# Single layers: calculated mean nearest-neighbour distance and band gap

The table lists the mean nearest-neighbour distance and band gap of 9 single layers, calculated with r2SCAN in GPAW.

```
crystal          mean nearest-neighbour distance (Å)  band gap (eV)
Ti2MoS6                                       2.4094          0.000
W3MoSeS7                                      2.4155          1.763
W2Mo2Se5S3                                    2.4538          1.654
NbMoTeSe3                                     2.5813          0.000
YCl3                                          2.6446          5.602
Ge3Bi3Sb2AsSe12                               2.7234          0.189
ZrSnTe2Se2                                    2.7485          0.000
ScInTeSe2                                     2.7590          0.643
GeSn2Te4Se2                                   2.7613          0.000
```

The 4 crystals that contain tellurium have a mean band gap of 0.161 eV, the others one of 1.842 eV. Within the present data, the band gap gives no clear indication of the mean nearest-neighbour distance.